Maximum zone-centre phonon frequency without LO shift, longitudinal speed of sound, density and Young's modulus computed for a set of crystals that contain hafnium

Calculations with LDA in SIESTA 5.4.2 gave the maximum zone-centre phonon frequency without LO shift, longitudinal speed of sound, density and Young's modulus of the 15 crystals that contain hafnium listed here.

| crystal | structure | max. phonon at Γ, no LO shift (cm⁻¹) | longitudinal speed of sound (km/s) | density (g/cm³) | Young's modulus (GPa) |
|---|---|---|---|---|---|
| Mg4HfSiO8 | F-43m | 862.68 | 7.359 | 5.0 | 201.99 |
| Sc3Hf | P-6m2 | 204.63 | 4.632 | 6.0 | 101.49 |
| HfGeO4 | Cmmm | 819.84 | 6.946 | 8.1 | 294.37 |
| HfTiB2 | P2_1/m | 739.71 | 7.194 | 9.1 | 435.33 |
| SrHfCu10 | P6/mmm | 358.83 | 4.925 | 9.2 | 151.44 |
| HfS | WC type | 333.94 | 5.508 | 10.7 | 270.25 |
| Hf3AlC | Pm-3m | 652.98 | 4.987 | 11.3 | 217.16 |
| HfTaGe2 | P4/mmm | 264.48 | 4.569 | 11.7 | 175.13 |
| HfMoN2 | P-3m1 | 600.16 | 7.173 | 12.0 | 528.03 |
| HfCu | CsCl type | 161.14 | 4.119 | 12.9 | 103.15 |
| Hf4CoIr3Sb4 | P-43m | 236.65 | 4.748 | 13.1 | 215.21 |
| HfPtGe | half-Heusler | 195.66 | 4.567 | 13.3 | 185.82 |
| HfMnIrGe | F-43m | 230.44 | 4.680 | 14.6 | 192.62 |
| HfWN2 | P-6m2 | 605.62 | 6.469 | 15.3 | 546.36 |
| HfIr2 | cubic Laves | 278.54 | 5.140 | 19.5 | 394.53 |

The highest longitudinal speed of sound was found for Mg4HfSiO8, at 7.359 km/s. The lowest longitudinal speed of sound belonged to HfCu, at 4.119 km/s. Crystals with a higher longitudinal speed of sound mostly had a higher maximum zone-centre phonon frequency without LO shift as well. One exception was HfS: its longitudinal speed of sound was higher than that of Hf3AlC (5.508 km/s against 4.987 km/s), yet its maximum zone-centre phonon frequency without LO shift was lower (333.94 cm⁻¹ against 652.98 cm⁻¹). SrHfCu10 and Hf3AlC had nearly the same longitudinal speed of sound (4.925 km/s and 4.987 km/s), but their maximum zone-centre phonon frequency without LO shift differed clearly (358.83 cm⁻¹ against 652.98 cm⁻¹). LDA usually gives volumes slightly smaller than measured, and so densities slightly too high.